This table summarizes effective electron mass and minimum direct gap of 7 crystals with the half-Heusler structure, as computed at the WC level with FLEUR. The structures used here come from relaxations with r2SCAN. The formula alone determines the mean atomic mass listed in the table.

| crystal | electron mass (mₑ) | minimum direct gap (eV) | mean atomic mass (u) |
|---|---|---|---|
| TaIrGe | 0.27 | 1.601 | 148.6 |
| TaIrSn | 0.28 | 1.523 | 164.0 |
| TaCoSi | 1.47 | 1.600 | 89.3 |
| ScNiAs | 1.04 | 1.232 | 59.5 |
| ScNiP | 1.13 | 1.343 | 44.9 |
| TaIrSi | 0.25 | 1.369 | 133.8 |
| VCoSi | 0.34 | 1.018 | 46.0 |

The data show a tendency for minimum direct gap to be larger where mean atomic mass is higher. An exception is TaIrSn, whose mean atomic mass of 164.0 u exceeds that of TaIrGe (148.6 u), yet whose minimum direct gap (1.523 eV) is smaller than that of TaIrGe (1.601 eV). On average, minimum direct gap is 1.523 eV for the 4 crystals that contain tantalum and 1.198 eV for the rest.